Scope: 15 crystals of four elements. Quantities: volume per atom, elastic constant C44, longitudinal speed of sound and Poisson's ratio. All were calculated with r2SCAN in the unnamed plane-wave code.

```
crystal     structure  volume per atom (Å³)  C44 (GPa)  longitudinal speed of sound (km/s)  Poisson's ratio
Hg3TeSeS         P3m1                30.226      11.49                                 2.9            0.369
CdHg2Te2Se       P3m1                33.279      11.85                                 2.9            0.357
MgGaInSe4         R3m                25.906      12.58                                 3.6            0.307
AlNi2AgTe4      I-42m                26.456      15.62                                 3.6            0.405
Gd4BiSbO4      P4/mmm                20.563      23.76                                 3.8            0.296
Ga6Sb3As2P       P3m1                25.337      35.46                                 4.6            0.238
AlGaCu2O4        R-3m                10.391      36.87                                 7.0            0.316
Li5ZrAs2N      P4/mmm                15.245      37.65                                 6.1            0.210
AlGaIn2S6       P-6m2                20.903      44.47                                 5.6            0.330
SrCaSn2O6      P4/mmm                13.168      82.89                                 7.2            0.259
La2MnNiO6         R-3                11.545      84.31                                 6.4            0.317
KLaSn2O6        Fm-3m                13.296      90.55                                 6.9            0.258
BaTi2PbO6       Fm-3m                12.466     121.50                                 6.8            0.252
ZrAl2W3C2        P3m1                14.018     152.71                                 5.8            0.247
Ti2NbCN2         P3m1                10.114     212.20                                 9.4            0.229
```

For crystals that contain selenium (3 of them), the average longitudinal speed of sound is 3.1 km/s. For the others it is 6.1 km/s. In most cases, a larger volume per atom goes with a lower longitudinal speed of sound. An exception: SrCaSn2O6 has a larger volume per atom than La2MnNiO6 (13.168 Å³, 11.545 Å³), but a higher longitudinal speed of sound (7.2 km/s, 6.4 km/s).